**A look at the substitution energy, change in volume per atom and distance to the site's neighbours of zirconium-doped crystals**

Here are 9 zirconium-doped crystals, each with its substitution energy, change in volume per atom and distance to the site's neighbours. None of these numbers is measured. They come from PET-OMat-S+D3(BJ) calculations that I ran in UPET 0.3.1.

```
crystal,crystal structure,defect,substitution energy (eV),change in volume (%),mean distance to neighbours (Å)
LuYO3,P3m1,"Zr-doped, cell of 30 atoms",1.31,-1.261,2.2079
LaAlO3,Imma,"Zr-doped, cell of 40 atoms",2.55,-0.856,2.5937
HfSe2,CdI2 type,"Zr-doped, cell of 27 atoms",-0.01,0.053,2.6865
Hf3TiO8,I-42m,"Zr-doped, cell of 24 atoms",0.28,0.348,2.0574
In2O3,R-3c,"Zr-doped, cell of 30 atoms",-4.34,0.595,2.1377
TaP,I4_1md,"Zr-doped, cell of 36 atoms",-0.53,0.763,2.5614
Sr3Ti2O7,I4/mmm,"Zr-doped, cell of 48 atoms",-0.30,1.939,2.0565
SrTiO3,cubic perovskite,"Zr-doped, cell of 35 atoms",-0.43,2.649,2.0562
Ga2O3,C2/m,"Zr-doped, cell of 30 atoms",-2.44,2.669,1.9597
```

Crystals with a larger distance to the site's neighbours mostly turn out to have a smaller change in volume per atom. Zr-doped HfSe2 and Zr-doped LuYO3 break the pattern. With 2.6865 Å, Zr-doped HfSe2 has the larger distance to the site's neighbours (against 2.2079 Å for Zr-doped LuYO3), while its change in volume per atom of 0.053 % is larger than the -1.261 % of Zr-doped LuYO3.

On average, the change in volume per atom is 1.645 % for the 3 crystals that contain titanium and 0.327 % for the rest. Zr-doped Ga2O3 has the largest change in volume per atom here (2.669 %), while Zr-doped LuYO3 sits at the other end with -1.261 %. With a distance to the site's neighbours of 2.0574 Å for Zr-doped Hf3TiO8 and 2.0562 Å for Zr-doped SrTiO3, the two are nearly alike in that respect. Their changes in volume per atom, 0.348 % and 2.649 %, are not. Each defect is neutral, and its energy is given for atoms exchanged with the pure elements.